Using SevenNet with SevenNet-l3i5+D3(BJ), the density, formation energy and volume per atom were calculated for 13 crystals of four elements, and the results are collected in the table below.

| crystal | structure | density (g/cm³) | formation energy (eV/atom) | volume per atom (Å³) |
|---|---|---|---|---|
| La2LuYO6 | Pm | 7.27 | -3.565 | 14.567 |
| Ba2HfTiO6 | Fm-3m | 7.23 | -3.325 | 13.708 |
| LaScTa2O8 | P2 | 7.25 | -3.222 | 12.868 |
| CuBiSCl2 | Cmcm | 5.92 | -0.703 | 21.054 |
| GaIn3Se3S | Pm | 5.14 | -0.522 | 27.582 |
| SrCaSn2O6 | Imm2 | 5.82 | -2.342 | 13.149 |
| LiBiSCl2 | Cmcm | 4.97 | -1.227 | 21.297 |
| InBiTeSe2 | R3m | 7.29 | -0.374 | 27.754 |
| Hf2SiGeO8 | I-4 | 8.05 | -2.944 | 10.062 |
| Zn4SiSnO8 | I-4 | 5.04 | -1.720 | 12.626 |
| Al5SbAs2P2 | Imm2 | 3.40 | -0.401 | 22.858 |
| Ba3HfTi2O9 | Amm2 | 6.68 | -3.278 | 13.749 |
| W3MoTe2Se6 | Pm | 8.98 | -0.476 | 21.205 |

- Among these crystals, the volume per atom is largest for InBiTeSe2 (27.754 Å³) and smallest for Hf2SiGeO8 (10.062 Å³).
- The volume per atom and the formation energy seem to follow each other: in most cases, a crystal with a larger volume per atom also has a higher formation energy.
- La2LuYO6 departs from this tendency: its volume per atom is larger than that of Zn4SiSnO8 (14.567 Å³ against 12.626 Å³), yet its formation energy is lower (-3.565 eV/atom against -1.720 eV/atom).
- Although the volume per atom of LaScTa2O8 (12.868 Å³) is almost equal to that of Zn4SiSnO8 (12.626 Å³), the formation energy differs clearly: -3.222 eV/atom against -1.720 eV/atom.
- For the crystals that contain oxygen, 7 in total, the mean volume per atom is 12.961 Å³. For the rest it is 23.625 Å³.